# Work function and net spin moment per atom of films with (001) faces that contain cobalt

We calculated the work function and net spin moment per atom of 10 films with (001) faces that contain cobalt with PBEsol, using GPAW 26.7.0. The table collects the results.

| crystal | crystal structure | film | work function (eV) | net moment per atom (μB) |
|---|---|---|---|---|
| CoPd(001) | C2/m | 13.1 Å | 4.9 | 1.130 |
| Co2NiPt(001) | – | 9 Å, Ni at the surface | 5.0 | 1.176 |
| FeCoNiO3(001) | – | 13 Å, Ni at the surface | 4.4 | 1.445 |
| MnCo3(001) | – | 8 Å, Mn at the surface | 5.1 | 1.848 |
| FeCo(001) | – | 8 Å, Fe at the surface | 5.0 | 2.216 |
| Co(001) | fcc | 13.8 Å | 4.8 | 1.685 |
| CoNi(001) | Pmmn | 12.8 Å | 4.4 | 1.230 |
| Mn2Co4Pd3(001) | – | 12 Å, Mn at the surface | 3.7 | 1.779 |
| Co2Cu(001) | P2/m | 18.2 Å | 5.0 | 1.103 |
| Al2CoPt(001) | P2_1 | 14.2 Å | 4.7 | 0.084 |

The net spin moment per atom and the work function vary here without any clear connection. The work function ranges from 3.7 eV for Mn2Co4Pd3(001) up to 5.1 eV for MnCo3(001).